For 14 point defects in crystals that contain indium, the distance to the site's neighbours, change in volume per atom and substitution energy were calculated with SevenNet-0 using SevenNet. The results are tabulated below.

```
crystal     crystal structure                                                              defect  mean distance to neighbours (Å)  change in volume (%)  substitution energy (eV)
AlInS3                    R32                                          Zn-doped, cell of 30 atoms                           2.7720                 1.490                     1.500
AlIn2Sb2As               P3m1                                          Zn-doped, cell of 24 atoms                           2.6597                −0.446                     0.118
InAlSb2                   R3m  Pb-doped, −1% biaxial strain in the (0001) plane, cell of 28 atoms                           2.9872                 1.204                     0.480
AlGaIn2As4                R3m                                          Pb-doped, cell of 32 atoms                           2.7715                 2.647                     0.941
Sc3In              Cu3Au type                                          Sn-doped, cell of 32 atoms                           3.2065                −0.117                    −0.636
Sc4InN5                  C2/m                                           O-doped, cell of 30 atoms                           2.3088                −0.255                    −2.705
Al2GaInO6                  R3                                          Cd-doped, cell of 40 atoms                           2.2615                 4.491                     6.449
Al4GaInAs6               C222                                          Sb-doped, cell of 24 atoms                           2.6491                 1.974                     0.670
AlGaInBSb4                 Cm                                          Ge-doped, cell of 32 atoms                           2.7858                 0.392                     0.441
AlInP2                    R3m                                          Pb-doped, cell of 28 atoms                           2.6629                 1.661                     1.180
ScInN2                   P2/m                                           C-doped, cell of 24 atoms                           2.3133                 0.673                     2.066
Ga2InAs2P                P3m1                                          Zn-doped, cell of 24 atoms                           2.4257                −2.280                    −0.190
Sc4In3N7                 C2/m                                           S-doped, cell of 28 atoms                           2.5291                 4.176                     0.937
InSb                 wurtzite                                          Si-doped, cell of 36 atoms                           2.6455                −1.257                     0.836
```

A larger change in volume per atom tended to go with a higher substitution energy. An exception appeared between Sb-doped Al4GaInAs6 and C-doped ScInN2. The change in volume per atom was 1.974 % for Sb-doped Al4GaInAs6 and 0.673 % for C-doped ScInN2, but the substitution energy was 0.670 eV and 2.066 eV, so the substitution energy of Sb-doped Al4GaInAs6 was lower. Sn-doped Sc3In and Si-doped InSb did not follow the tendency either. Although Sn-doped Sc3In had the larger change in volume per atom, −0.117 % to −1.257 %, its substitution energy of −0.636 eV was lower than the 0.836 eV found for Si-doped InSb. The highest substitution energy in the table belonged to Cd-doped Al2GaInO6 (6.449 eV), the lowest to O-doped Sc4InN5 (−2.705 eV). All defects were treated as neutral. Defect energies were computed for atoms exchanged with the pure elements.